# Crystals of space group I4/mmm that contain hydrogen: mean nearest-neighbour distance and band gap

The following table contains the mean nearest-neighbour distance and band gap of 14 crystals of space group I4/mmm that contain hydrogen. All values are calculated, using r2SCAN in GPAW 26.7.0.

```
crystal,mean nearest-neighbour distance (Å),band gap (eV)
Li2NiH4,1.6870,0.791
Li2PdH2,1.7909,0.000
Li2PdH4,1.7982,1.678
Ag2PdH2,1.8018,0.000
Li2PtH4,1.8054,2.256
Ag2PdH4,1.8470,0.000
Na2PtH4,1.8816,2.527
TiH2,1.9084,0.000
NbH,1.9550,0.000
HfH2,2.0434,0.000
Ca2CdH6,2.0759,0.324
ZrH2,2.0783,0.000
Ca2HgH6,2.0842,0.000
Ca3H2I4,2.6488,2.978
```

- The largest mean nearest-neighbour distance in the table belongs to Ca3H2I4, at 2.6488 Å. The smallest belongs to Li2NiH4, at 1.6870 Å.
- The mean nearest-neighbour distance and the band gap do not appear to be related in any clear way here.
- A similar mean nearest-neighbour distance does not imply a similar band gap: Li2PdH4 (1.7982 Å) and Ag2PdH2 (1.8018 Å) have values of the band gap of 1.678 eV and 0.000 eV.
- The mean nearest-neighbour distance is not monotonic in the series TiH2 1.9084 Å, ZrH2 2.0783 Å, HfH2 2.0434 Å, in which one element descends through its group.